## Formation energy and band gap of crystals of space group I-4

Here we compare formation energy and band gap for 16 crystals of space group I-4. The values come from calculations with PBEsol, run in GPAW.

```
crystal,formation energy (eV/atom),band gap (eV)
Al4AsP3O16,-2.454,5.0
ZrSi2GeO8,-2.505,2.4
SiGeS4,-0.508,2.3
Li2AlGaTe4,-0.620,1.7
Zr5SiN8,-1.394,1.6
AlAsS4,-0.411,1.4
TiZnCdSe4,-0.671,0.8
SbPS4,-0.150,0.4
CaCu2GeSe4,-0.557,0.3
AlGaIn2Sb4,-0.106,0.2
CdAu2SiSe4,-0.201,0.0
BaSrCaReS6,-1.265,0.0
ZnSi2GeP4,-0.075,0.0
Cu2HgSnSe4,-0.262,0.0
Ga4SbAs5,-0.100,0.0
Ga2CuAuSe4,-0.378,0.0
```

There is a tendency here. Crystals with a higher formation energy mostly show a smaller band gap. Not every crystal fits. SbPS4 has a higher formation energy than BaSrCaReS6 (-0.150 eV/atom against -1.265 eV/atom), but a larger band gap (0.4 eV against 0.0 eV). The same happens with AlGaIn2Sb4 and Ga2CuAuSe4. Here AlGaIn2Sb4 has a higher formation energy (-0.106 eV/atom, compared with -0.378 eV/atom for Ga2CuAuSe4). Its band gap, however, is larger. The values are 0.2 eV for AlGaIn2Sb4 and 0.0 eV for Ga2CuAuSe4. A mean band gap of 2.1 eV holds for the 4 crystals that contain aluminium. The remaining crystals average 0.7 eV.